# Minimum direct gaps of crystals that contain zinc

For 10 crystals that contain zinc I have computed the minimum direct gaps with PBEsol, using VASP. The results are collected in the table below. Before these calculations, I relaxed the structures with a different method, PBE. The mean atomic mass in the table is not a result of the calculations. It follows directly from the chemical formula.

```json
[
  {"crystal": "ZnCdTeSe (R3m)", "mean atomic mass (u)": 96.1, "minimum direct gap (eV)": 0.5},
  {"crystal": "Y2ZrZnO6 (P2_1/c)", "mean atomic mass (u)": 43.0, "minimum direct gap (eV)": 2.8},
  {"crystal": "Mg3ZnO4 (P2/m)", "mean atomic mass (u)": 25.3, "minimum direct gap (eV)": 2.6},
  {"crystal": "Zn2Cd2Te3Se (R3m)", "mean atomic mass (u)": 102.2, "minimum direct gap (eV)": 0.3},
  {"crystal": "ZnCdSnO4 (Pmma)", "mean atomic mass (u)": 51.5, "minimum direct gap (eV)": 0.4},
  {"crystal": "CaZnPt3O8 (R3m)", "mean atomic mass (u)": 63.0, "minimum direct gap (eV)": 1.4},
  {"crystal": "Zn2Al2CdO6 (R3m)", "mean atomic mass (u)": 35.7, "minimum direct gap (eV)": 0.7},
  {"crystal": "MgZnO2 (C2/m)", "mean atomic mass (u)": 30.4, "minimum direct gap (eV)": 2.1},
  {"crystal": "MgZn2Se3 (P3m1)", "mean atomic mass (u)": 65.3, "minimum direct gap (eV)": 1.3},
  {"crystal": "Zn2Al3GaO8 (Cm)", "mean atomic mass (u)": 29.2, "minimum direct gap (eV)": 2.1}
]
```

Of the crystals in the table, Y2ZrZnO6 has the largest minimum direct gap, 2.8 eV, and Zn2Cd2Te3Se the smallest, 0.3 eV. I find that minimum direct gap and mean atomic mass tend to move in opposite directions: where the minimum direct gap is larger, the mean atomic mass is usually lower.

Consider Y2ZrZnO6 and Zn2Al3GaO8. The minimum direct gap is 2.8 eV for Y2ZrZnO6 and 2.1 eV for Zn2Al3GaO8, so Y2ZrZnO6 has the larger minimum direct gap. Its mean atomic mass, however, is higher: 43.0 u, as against 29.2 u. I have separated the 4 crystals that contain cadmium from the rest. Their mean minimum direct gap is 0.5 eV, against 2.0 eV for the others.